Comparing volume per atom, formation energy, band gap and density across crystals that contain sulfur

This table lists the volume per atom, formation energy, band gap and density of 12 crystals that contain sulfur. The values were calculated with SCAN in VASP 6.6.1.

| crystal | structure | volume per atom (Å³) | formation energy (eV/atom) | band gap (eV) | density (g/cm³) |
|---|---|---|---|---|---|
| TaAu3Te2S2 | Cmm2 | 27.1 | -0.384 | 0.81 | 8.370 |
| Hg4SeS3 | P3m1 | 26.6 | -0.166 | 0.00 | 7.635 |
| SnPbSeS | R3m | 27.3 | -0.468 | 0.45 | 6.645 |
| Pb4Se3S | P-6m2 | 34.7 | -0.452 | 1.33 | 6.562 |
| GaAgHg2S4 | Pmn2_1 | 23.5 | -0.385 | 0.51 | 6.247 |
| NiS | NiAs type | 13.0 | -0.355 | 0.00 | 5.780 |
| ZrHgS3 | R-3c | 22.6 | -1.054 | 0.93 | 5.697 |
| Ba4Te3S | Pm-3m | 41.4 | -2.077 | 2.06 | 4.835 |
| ZrCdS3 | R-3c | 22.5 | -1.275 | 1.36 | 4.435 |
| Sc2SeS | R-3m | 19.0 | -1.966 | 0.00 | 4.384 |
| LuScAl2S6 | P2_1/c | 19.9 | -1.601 | 1.24 | 3.891 |
| Ge2SeSO6 | Pm | 15.9 | -1.085 | 3.15 | 3.676 |

The highest density in the table belongs to TaAu3Te2S2 (8.370 g/cm³). The lowest density belongs to Ge2SeSO6 (3.676 g/cm³). The columns for formation energy and density show a trend. The density mostly increases as the formation energy increases. One exception can be seen when Ge2SeSO6 is compared with Ba4Te3S. Ge2SeSO6 has the higher formation energy, -1.085 eV/atom against -2.077 eV/atom. But its density is lower, 3.676 g/cm³ against 4.835 g/cm³. Compare TaAu3Te2S2 and GaAgHg2S4. Their formation energy is almost the same, -0.384 eV/atom and -0.385 eV/atom. Their density is not, with 8.370 g/cm³ for TaAu3Te2S2 and 6.247 g/cm³ for GaAgHg2S4.